# Computed density of states near the Fermi level, work function, mean nearest-neighbour distance and surface energy of films that contain nitrogen

The data set covers 8 films that contain nitrogen. For each crystal it gives density of states near the Fermi level, work function, mean nearest-neighbour distance and surface energy, calculated with r2SCAN using the unnamed code.

```
crystal       crystal structure    film  DOS within 0.2 eV of the Fermi level (states/eV per atom)  work function (eV)  mean nearest-neighbour distance (Å)  surface energy (J/m²)
Ga3Sb2N(100)              I-4m2   7.8 Å                                                      0.133                4.37                               2.2835                    0.2
HfWN2(11-20)              P-6m2   8.8 Å                                                      0.461                4.34                               2.1176                    2.6
NbN(11-20)              WC type  10.3 Å                                                      0.445                4.11                               2.1662                    3.2
ZrHfN(100)                 Cmmm   3.7 Å                                                      0.771                3.74                               2.1925                    2.3
HfVN2(11-20)              P-6m2   4.4 Å                                                      0.797                3.65                               1.9315                    2.2
Ta2N(10-11)               P-31m   6.7 Å                                                      0.614                3.62                               2.0793                    3.0
NbW2CN2(100)                 C2  12.1 Å                                                      0.336                3.57                               2.1250                    3.2
Nb2N3(10-10)              P-3m1  10.4 Å                                                      0.298                3.50                               1.8142                    2.1
```

The mean nearest-neighbour distance ranges from 1.8142 Å for Nb2N3(10-10) to 2.2835 Å for Ga3Sb2N(100). The work functions mostly follow the mean nearest-neighbour distances. A crystal with a larger mean nearest-neighbour distance usually has a larger work function. ZrHfN(100) and HfWN2(11-20) run against this tendency. The mean nearest-neighbour distance of ZrHfN(100) is larger, at 2.1925 Å against 2.1176 Å. Yet its work function is smaller, at 3.74 eV against 4.34 eV.